### Crystals of space group P4/mmm that contain fluorine: computed lattice parameter a, elastic constant C33 and elastic constant C12

Calculated values of the lattice parameter a, elastic constant C33 and elastic constant C12 are reported for 6 crystals of space group P4/mmm that contain fluorine. All calculations were performed with the unnamed plane-wave code at the PBE level.

| crystal | a (Å) | C33 (GPa) | C12 (GPa) |
|---|---|---|---|
| CoSnPF | 3.93 | 255 | 34.78 |
| NiSnPF | 3.94 | 267 | 34.63 |
| Ca3PbF8 | 3.97 | 145 | 62.68 |
| CuSnPF | 3.97 | 285 | 33.75 |
| ZnSnPF | 4.06 | 181 | 28.53 |
| Cs2ZrBr2F4 | 4.52 | 14 | 13.75 |

The largest lattice parameter a is found for Cs2ZrBr2F4 (4.52 Å), the smallest for CoSnPF (3.93 Å). In most cases, the lattice parameter a is smaller where the elastic constant C12 is higher. This tendency is not followed by Ca3PbF8 and NiSnPF. Although the elastic constant C12 of Ca3PbF8 is higher (62.68 GPa against 34.63 GPa), its lattice parameter a of 3.97 Å is larger than the 3.94 Å of NiSnPF.